The table lists the Young's modulus, elastic constant C11 and lattice parameter a of 11 crystals with the rock-salt structure, calculated with PET-OMAD-S in UPET 0.3.1.

<table>
<tr><th>crystal</th><th>Young's modulus (GPa)</th><th>C11 (GPa)</th><th>a (Å)</th></tr>
<tr><td>NaBr</td><td>30.83</td><td>45</td><td>5.9339</td></tr>
<tr><td>LiH</td><td>84.45</td><td>87</td><td>3.9665</td></tr>
<tr><td>SnAs</td><td>77.20</td><td>135</td><td>5.7106</td></tr>
<tr><td>LuS</td><td>86.38</td><td>244</td><td>5.3144</td></tr>
<tr><td>PdSe</td><td>70.52</td><td>245</td><td>5.1914</td></tr>
<tr><td>NiSe</td><td>96.98</td><td>259</td><td>4.8970</td></tr>
<tr><td>PtSe</td><td>81.75</td><td>276</td><td>5.2115</td></tr>
<tr><td>TiSi</td><td>81.56</td><td>281</td><td>5.0266</td></tr>
<tr><td>TiP</td><td>192.80</td><td>329</td><td>4.9290</td></tr>
<tr><td>HfP</td><td>171.07</td><td>366</td><td>5.1839</td></tr>
<tr><td>HfN</td><td>398.38</td><td>582</td><td>4.4970</td></tr>
</table>

A higher Young's modulus is mostly accompanied by a higher elastic constant C11. LiH deviates from this trend: its Young's modulus (84.45 GPa) exceeds that of PdSe (70.52 GPa), yet its elastic constant C11 (87 GPa) is lower than that of PdSe (245 GPa). The Young's modulus ranges from 30.83 GPa for NaBr to 398.38 GPa for HfN. The homologous series NiSe 96.98 GPa, PdSe 70.52 GPa, PtSe 81.75 GPa shows no uniform trend in Young's modulus.